This table gives calculated values of band gap, elastic constant C33 and Poisson's ratio for 8 crystals that contain molybdenum. The calculations were done with rVV10 in the unnamed code.

```
crystal,structure,band gap (eV),C33 (GPa),Poisson's ratio
NbReMo2S8,P-6m2,0.0,63,0.29
NbMoS4,P-6m2,0.0,60,0.28
MoSe2,P6_3/mmc,0.8,55,0.24
MoS2,P6_3/mmc,0.8,57,0.24
MoTeSe,P6_3mc,0.6,55,0.24
WMoSe4,P-6m2,0.8,56,0.24
Hf3MoS8,P-3m1,0.0,47,0.23
MoTe2,P6_3/mmc,0.7,50,0.23
```

In most cases, a crystal whose Poisson's ratio is higher also has a higher elastic constant C33.